### Computed effective electron mass, band gap and volume per atom of selected crystals of space group P1

The table below lists the effective electron mass, band gap and volume per atom of 9 crystals of space group P1, all calculated with r2SCAN+D3(BJ)-ATM in the unnamed plane-wave code.

| crystal | electron mass (mₑ) | band gap (eV) | volume per atom (Å³) |
|---|---|---|---|
| ZrHf3O8 | 2.0 | 4.7 | 11.1 |
| Zr3HfO8 | 2.5 | 4.5 | 11.3 |
| Y2TaNbO8 | 1.6 | 3.2 | 11.8 |
| Y2AlGa2InN6 | 0.4 | 2.6 | 13.6 |
| TaNbS5 | 0.6 | 0.5 | 22.8 |
| SbI3ClF7 | 4.1 | 2.0 | 24.3 |
| Nb2Br3Cl5 | 2.3 | 1.1 | 26.6 |
| SbI3Cl5F3 | 1.8 | 1.9 | 30.3 |
| Cs4GeSnI7Cl5 | 0.4 | 0.8 | 39.0 |

Of the crystals in the table, ZrHf3O8 has the largest band gap (4.7 eV) and TaNbS5 has the smallest band gap (0.5 eV). There is a general tendency for the band gap to be smaller where the volume per atom is larger. SbI3Cl5F3 and TaNbS5 are a case where the tendency fails, since SbI3Cl5F3 has the larger volume per atom (30.3 Å³ compared with 22.8 Å³) but a band gap that is larger (1.9 eV compared with 0.5 eV).